### Ionisation energy and band gap for films that contain cadmium

Listed: ionisation energy and band gap of 6 films that contain cadmium. All values were calculated with PBE in SIESTA. Prior to these calculations, all structures had been relaxed with LDA.

| crystal | crystal structure | film | ionisation energy (eV) | band gap (eV) |
|---|---|---|---|---|
| CdO(10-10) | wurtzite | 6.2 Å | 5.84 | 0.7 |
| ScInCdO4(11-20) | R3m | 5.1 Å | 5.06 | 1.5 |
| ZnCdSe2(11-20) | P3m1 | 8.1 Å | 5.87 | 2.1 |
| CdSnO3(0001) | R-3 | 4.9 Å | 5.90 | 2.2 |
| Zn2CdHg2Te5(010) | Cm | 4.4 Å | 5.07 | 2.2 |
| MgCdTe2(11-20) | P3m1 | 6.8 Å | 5.56 | 2.5 |

The band gap does not follow the ionisation energy in any clear way here. Split by whether they contain oxygen, the crystals give mean band gaps of 1.5 eV (3 crystals) and 2.3 eV (the rest).